Using GPAW with LDA, the band gap and effective electron mass were calculated for 9 crystals that contain gallium, and the table below gives the values. All calculations start from structures relaxed earlier with PBEsol. Derived from the formula alone, the mean atomic mass is not a calculated result.

\begin{tabular}{lrrrr}
\hline
crystal & structure & band gap (eV) & electron mass (mₑ) & mean atomic mass (u) \\
\hline
LiGaSiO4 & C2/m & 3.496 & 0.42 & 24 \\
NaLi3Ga4S8 & P-4 & 2.665 & 0.31 & 36 \\
Ga3AlN4 & Pm & 2.568 & 0.22 & 37 \\
Na3LiGa4S8 & P-4 & 2.473 & 0.29 & 38 \\
AlGaO3 & Pmn2\_1 & 2.466 & 0.39 & 29 \\
YAl3Ga2N6 & P3m1 & 2.189 & 0.27 & 33 \\
ZnBeGaCuS4 & I-4 & 1.858 & 0.21 & 42 \\
Ga5As3P2 & Imm2 & 0.839 & 0.05 & 64 \\
GaBSbP & P3m1 & 0.639 & 0.36 & 58 \\
\hline
\end{tabular}

With 0.42 mₑ, LiGaSiO4 shows the largest effective electron mass of the set, whereas Ga5As3P2, at 0.05 mₑ, shows the smallest effective electron mass. Where the effective electron mass is larger, the mean atomic mass is mostly lower. For GaBSbP and Ga3AlN4 the tendency does not hold. With 0.36 mₑ, the effective electron mass of GaBSbP is larger than the 0.22 mₑ of Ga3AlN4, yet its mean atomic mass, 58 u, is higher than 37 u.